**Ionisation energy, minimum direct gap and electron affinity computed for films with (11-20) faces**

This entry recorded the ionisation energy, minimum direct gap and electron affinity of 16 films with (11-20) faces. All values were calculated at the PBEsol level with VASP 6.6.1. Before these calculations, all structures had been relaxed using PBE.

```json
[
  {"crystal": "LuF3(11-20)", "crystal structure": "P-3m1", "film": "5.8 Å", "ionisation energy (eV)": 8.286, "minimum direct gap (eV)": 6.482, "electron affinity (eV)": 1.8},
  {"crystal": "KBrO3(11-20)", "crystal structure": "R3m", "film": "18.1 Å", "ionisation energy (eV)": 6.414, "minimum direct gap (eV)": 4.056, "electron affinity (eV)": 2.4},
  {"crystal": "AlBiO3(11-20)", "crystal structure": "R3c", "film": "8.1 Å", "ionisation energy (eV)": 5.351, "minimum direct gap (eV)": 2.846, "electron affinity (eV)": 2.5},
  {"crystal": "ZnCd2S3(11-20)", "crystal structure": "P3m1", "film": "4.1 Å", "ionisation energy (eV)": 6.098, "minimum direct gap (eV)": 2.260, "electron affinity (eV)": 3.8},
  {"crystal": "Cd5Te2Se2S(11-20)", "crystal structure": "R3m", "film": "4.5 Å", "ionisation energy (eV)": 5.716, "minimum direct gap (eV)": 1.935, "electron affinity (eV)": 3.8},
  {"crystal": "Al2CS(11-20)", "crystal structure": "R3m", "film": "3.5 Å", "ionisation energy (eV)": 4.937, "minimum direct gap (eV)": 1.842, "electron affinity (eV)": 3.1},
  {"crystal": "YAlN2(11-20)", "crystal structure": "R3m", "film": "3.4 Å", "ionisation energy (eV)": 3.334, "minimum direct gap (eV)": 1.532, "electron affinity (eV)": 2.0},
  {"crystal": "AlGa2SbAs2(11-20)", "crystal structure": "P3m1", "film": "4.2 Å", "ionisation energy (eV)": 5.242, "minimum direct gap (eV)": 1.520, "electron affinity (eV)": 3.8},
  {"crystal": "AlInP2(11-20)", "crystal structure": "R3m", "film": "10.1 Å", "ionisation energy (eV)": 5.465, "minimum direct gap (eV)": 1.391, "electron affinity (eV)": 4.4},
  {"crystal": "InSb(11-20)", "crystal structure": "wurtzite", "film": "4.7 Å", "ionisation energy (eV)": 5.049, "minimum direct gap (eV)": 1.377, "electron affinity (eV)": 3.7},
  {"crystal": "AlAgO2(11-20)", "crystal structure": "R-3m", "film": "8.7 Å", "ionisation energy (eV)": 5.341, "minimum direct gap (eV)": 1.363, "electron affinity (eV)": 4.0},
  {"crystal": "ZnHgO2(11-20)", "crystal structure": "P3m1", "film": "6.8 Å", "ionisation energy (eV)": 6.250, "minimum direct gap (eV)": 1.218, "electron affinity (eV)": 5.1},
  {"crystal": "InAlSb2(11-20)", "crystal structure": "P3m1", "film": "6.8 Å", "ionisation energy (eV)": 4.994, "minimum direct gap (eV)": 0.932, "electron affinity (eV)": 4.5},
  {"crystal": "B2PN(11-20)", "crystal structure": "R3m", "film": "8.7 Å", "ionisation energy (eV)": 4.858, "minimum direct gap (eV)": 0.904, "electron affinity (eV)": 4.7},
  {"crystal": "Ge3C(11-20)", "crystal structure": "R3m", "film": "3.7 Å", "ionisation energy (eV)": 4.639, "minimum direct gap (eV)": 0.693, "electron affinity (eV)": 4.2},
  {"crystal": "SiGe2C(11-20)", "crystal structure": "P3m1", "film": "7.2 Å", "ionisation energy (eV)": 4.731, "minimum direct gap (eV)": 0.534, "electron affinity (eV)": 4.6}
]
```

- A larger minimum direct gap mostly went together with a smaller electron affinity.
- The tendency did not hold for ZnCd2S3(11-20) and YAlN2(11-20). With a larger minimum direct gap (2.260 eV against 1.532 eV), ZnCd2S3(11-20) nevertheless had the larger electron affinity of the two (3.8 eV against 2.0 eV).
- For YAlN2(11-20) the minimum direct gap came to 1.532 eV and for AlGa2SbAs2(11-20) to 1.520 eV, almost the same, yet the electron affinity was 2.0 eV for YAlN2(11-20) and 3.8 eV for AlGa2SbAs2(11-20).
- The largest minimum direct gap was calculated for LuF3(11-20), at 6.482 eV, and the smallest minimum direct gap for SiGe2C(11-20), at 0.534 eV.